For 9 crystals that contain chromium, the table gives the formation energy and mean nearest-neighbour distance. These are calculated values, obtained with PET-OMat-S in UPET.

<table>
<tr><th>crystal</th><th>formation energy (eV/atom)</th><th>mean nearest-neighbour distance (Å)</th></tr>
<tr><td>HfTiCrN3 (P3m1)</td><td>−1.339</td><td>2.129</td></tr>
<tr><td>CrGe2Se2S (Immm)</td><td>−0.209</td><td>2.641</td></tr>
<tr><td>Ti3CrC2 (P6_3/mmc)</td><td>−0.500</td><td>2.219</td></tr>
<tr><td>CrGeTe2 (Pnnm)</td><td>0.003</td><td>2.871</td></tr>
<tr><td>LaSmCrGa6 (F-43m)</td><td>−0.489</td><td>2.657</td></tr>
<tr><td>TiCrN2 (P4/mmm)</td><td>−1.102</td><td>2.095</td></tr>
<tr><td>Nb2CrMoN2 (P2_1/m)</td><td>−0.691</td><td>2.117</td></tr>
<tr><td>Hf2Nb2CrN5 (I4/mmm)</td><td>−1.171</td><td>2.151</td></tr>
<tr><td>YCrGe2 (Cmcm)</td><td>−0.298</td><td>2.585</td></tr>
</table>

Crystals with a larger mean nearest-neighbour distance tend to have a higher formation energy as well, though the trend has exceptions. HfTiCrN3 runs against this trend. Its mean nearest-neighbour distance is larger than that of TiCrN2 (2.129 Å against 2.095 Å), yet its formation energy is lower (−1.339 eV/atom against −1.102 eV/atom). Of all entries, CrGeTe2 has the highest formation energy (0.003 eV/atom) and HfTiCrN3 has the lowest formation energy (−1.339 eV/atom).